Listed here are 9 crystals that contain oxygen with their minimum direct gaps. The values come from calculations with WC, run in GPAW 26.7.0. Structural relaxation preceded these calculations and was done with r2SCAN. Being fixed by the formula, the mean atomic mass is listed for reference and was not calculated.

| crystal | minimum direct gap (eV) | mean atomic mass (u) |
|---|---|---|
| ScZn4AlO7 (P6_3/mmc) | 1.82 | 34 |
| SnSiO4 (P2_12_12) | 2.33 | 35 |
| Nb2VSbO10 (Pm) | 1.14 | 37 |
| BaLiTiNbO6 (F-43m) | 1.65 | 38 |
| BaMoO4 (I4_1/a) | 3.97 | 50 |
| HfTiSn2O6 (I4mm) | 2.22 | 56 |
| LaLuTaNbO8 (P2) | 3.71 | 60 |
| Ta2O5 (Cmmm) | 2.76 | 63 |
| LaLuTa2O8 (P2) | 4.13 | 67 |

Of the crystals listed, LaLuTa2O8 has the largest minimum direct gap, 4.13 eV, and Nb2VSbO10 the smallest, 1.14 eV. Crystals with a higher mean atomic mass tend to have a larger minimum direct gap as well.

Compared with ScZn4AlO7, Nb2VSbO10 has a higher mean atomic mass, 37 u against 34 u. Even so, its minimum direct gap of 1.14 eV is smaller than that of ScZn4AlO7, 1.82 eV. Another exception is formed by BaLiTiNbO6 and SnSiO4, since BaLiTiNbO6 combines the higher mean atomic mass (38 u, versus 35 u for SnSiO4) with a minimum direct gap that is smaller (1.65 eV, versus 2.33 eV). A mean minimum direct gap of 3.53 eV holds for the 3 crystals that contain tantalum. For the remaining crystals it is 2.19 eV.